The table below lists the volume per atom and formation energy of 15 crystals of space group P-62m, calculated with PET-OMat-S in UPET. The mean atomic mass is listed for reference and follows from the formula, not from any calculation.

| crystal | volume per atom (Å³) | mean atomic mass (u) | formation energy (eV/atom) |
|---|---|---|---|
| Ni2Si | 11.0 | 48.49 | -0.54 |
| Ta3Nb2WC6 | 11.5 | 82.05 | -0.20 |
| Cu2Ge | 13.5 | 66.57 | 0.06 |
| CoWGe | 13.5 | 105.13 | 0.05 |
| Pd2Si | 14.4 | 80.31 | -0.69 |
| Pt2Si | 14.9 | 139.41 | -0.63 |
| TiMoSi | 15.2 | 57.30 | -0.60 |
| PdPtGe | 15.8 | 124.71 | -0.49 |
| TiPdGe | 15.9 | 75.64 | -0.67 |
| ZrRuAs | 16.6 | 89.07 | -0.84 |
| Sc3Al3Ga2Ir | 17.8 | 60.83 | -0.78 |
| Hf3P2Se3 | 21.0 | 104.29 | -0.88 |
| SrLiP | 22.5 | 41.84 | -0.97 |
| Ba2NaLiSb2 | 34.4 | 91.35 | -0.87 |
| Rb5AgSe3 | 42.6 | 85.79 | -0.85 |

As a rule, the volume per atom tends to be smaller where the formation energy is higher. An example that does not fit is PdPtGe, whose formation energy (-0.49 eV/atom) is higher than that of Pd2Si (-0.69 eV/atom), although its volume per atom (15.8 Å³) is larger than that of Pd2Si (14.4 Å³).

A further exception is Cu2Ge compared with Ni2Si. The formation energy of Cu2Ge is higher (0.06 eV/atom versus -0.54 eV/atom), while its volume per atom is larger (13.5 Å³ versus 11.0 Å³). At the top of the range in volume per atom sits Rb5AgSe3 with 42.6 Å³, and at the bottom Ni2Si with 11.0 Å³.